Computed maximum atomic spin moments across crystals of four elements

For 7 crystals of four elements, the maximum atomic spin moments were calculated with LDA using FLEUR, and the table gives the results. The geometries used here were relaxed with r2SCAN in an earlier step. The mean atomic mass is not a calculated result but follows from the formula.

| crystal | max. spin moment of an atom (μB) | mean atomic mass (u) |
|---|---|---|
| LiYbRhSb (F-43m) | 0.000 | 101.17 |
| CuPb2TeO6 (I4/m) | 0.000 | 70.15 |
| MnFeNiPd (P4mm) | 3.438 | 68.97 |
| Fe4Co2SiGe (P-4m2) | 2.591 | 55.25 |
| Sr2LaRuO6 (R-3) | 1.724 | 51.12 |
| NaLa2FeO6 (R-3) | 2.255 | 45.26 |
| K3NaCrCl6 (R-3m) | 3.506 | 36.82 |

With almost equal maximum atomic spin moments of 3.438 μB and 3.506 μB, the crystals MnFeNiPd and K3NaCrCl6 still differ in mean atomic mass, at 68.97 u and 36.82 u. As the maximum atomic spin moment increases, the mean atomic mass mostly decreases. The tendency fails for MnFeNiPd and Sr2LaRuO6. Although MnFeNiPd has the larger maximum atomic spin moment, 3.438 μB against 1.724 μB, its mean atomic mass of 68.97 u is higher than the 51.12 u of Sr2LaRuO6. For the rest of the table the mean maximum atomic spin moment is 1.307 μB, compared with 2.761 μB for the 3 crystals that contain iron.